## Computed density and volume per atom across crystals of space group Cmm2 that contain tin

We ran MACE-MPA-0 calculations in MACE 0.3.16 for 10 crystals of space group Cmm2 that contain tin, and the table shows the resulting density and volume per atom. Unlike the other columns, the mean atomic mass is worked out from the formula alone.

| crystal | mean atomic mass (u) | density (g/cm³) | volume per atom (Å³) |
|---|---|---|---|
| SiGe2SnO8 | 35.0 | 5.84 | 10.0 |
| SiGeSn2O8 | 38.8 | 6.07 | 10.6 |
| HfSiGeSnO8 | 43.8 | 6.85 | 10.6 |
| WGe2SnO8 | 48.0 | 7.17 | 11.1 |
| ZrSiSn2O8 | 40.4 | 5.83 | 11.5 |
| HfGeSn2O8 | 51.4 | 7.22 | 11.8 |
| SiGeSn2S8 | 49.6 | 3.79 | 21.7 |
| SiGeSn2Se8 | 80.8 | 5.21 | 25.8 |
| Si5Sn2Pb | 73.1 | 4.66 | 26.1 |
| Si7Sn9 | 79.1 | 4.66 | 28.2 |

Among the crystals in the table, Si7Sn9 has the largest volume per atom at 28.2 Å³, and SiGe2SnO8 has the smallest at 10.0 Å³. Looking at mean atomic mass and volume per atom side by side, most crystals with a higher mean atomic mass also show a larger volume per atom. The trend does not hold for HfSiGeSnO8 and ZrSiSn2O8. HfSiGeSnO8 has a higher mean atomic mass than ZrSiSn2O8 (43.8 u and 40.4 u). Its volume per atom of 10.6 Å³ is still smaller than the 11.5 Å³ of ZrSiSn2O8. The 6 crystals that contain oxygen have a mean volume per atom of 10.9 Å³. The others average 25.4 Å³.